Here we present electron affinity, ionisation energy and band gap for 12 films that contain antimony, all calculated with PBE in SIESTA. Before the calculations, the structures were relaxed using PBEsol.

| crystal | crystal structure | film | electron affinity (eV) | ionisation energy (eV) | band gap (eV) |
|---|---|---|---|---|---|
| BiSb(11-20) | R3m | 13.3 Å | 4.1 | 4.296 | 0.227 |
| GaSb(110) | zinc blende | 17.3 Å | 3.8 | 4.322 | 0.525 |
| GaIn2Sb3(11-20) | P3m1 | 9.0 Å | 3.7 | 4.447 | 0.773 |
| GaInSb2(11-20) | R3m | 8.9 Å | 3.7 | 4.455 | 0.751 |
| In2SbAs(11-20) | R3m | 6.7 Å | 4.3 | 4.615 | 0.291 |
| AlGa2Sb2P(11-20) | P3m1 | 8.4 Å | 3.9 | 4.719 | 0.816 |
| In3SbAsP(11-20) | P3m1 | 8.7 Å | 3.7 | 4.730 | 1.057 |
| Ga2SbAs(11-20) | R3m | 4.2 Å | 3.5 | 4.872 | 1.344 |
| Al6SbAs5(10-10) | P31m | 6.1 Å | 4.3 | 5.107 | 0.774 |
| Al2SbP(11-20) | R3m | 4.1 Å | 3.5 | 5.379 | 1.876 |
| Sb3N5(001) | Cmcm | 15.6 Å | 5.4 | 5.580 | 0.210 |
| KNa2SbS4(001) | I-42m | 11.7 Å | 3.6 | 5.878 | 2.241 |

The band gap ranges from 0.210 eV for Sb3N5(001) to 2.241 eV for KNa2SbS4(001). As a general tendency, the band gap is smaller in crystals whose electron affinity is larger. For AlGa2Sb2P(11-20) and GaInSb2(11-20) the pattern is reversed: AlGa2Sb2P(11-20) leads in electron affinity (3.9 eV against 3.7 eV), yet its band gap is larger (0.816 eV against 0.751 eV).